# The density and volume per atom of crystals of space group P6/mmm

What follows is a table of 9 crystals of space group P6/mmm, each given with its density and volume per atom. None of these figures was measured: they come from calculations with PBE, carried out in VASP.

```
crystal   density (g/cm³)  volume per atom (Å³)
Mg3Se4                1.8                 51.65
K3Zn2Bi               3.3                 38.78
Ti2PtTe3              6.9                 27.11
LuNb2Br3              7.1                 23.26
Zr2PdS3               5.1                 20.96
NiSi2                 3.1                 20.62
NbAl2B3               3.4                 14.56
Ti2BeO3               3.8                 11.19
AlO2                  3.6                  9.14
```

Knowing the density of one of these crystals says little about its volume per atom. The relation between these quantities is straightforward: density is the mean atomic mass over the volume per atom. For mass in u and volume in Å³, the conversion to g/cm³ requires a factor of 1.6605. The largest volume per atom in the table belongs to Mg3Se4 (51.65 Å³), the smallest to AlO2 (9.14 Å³).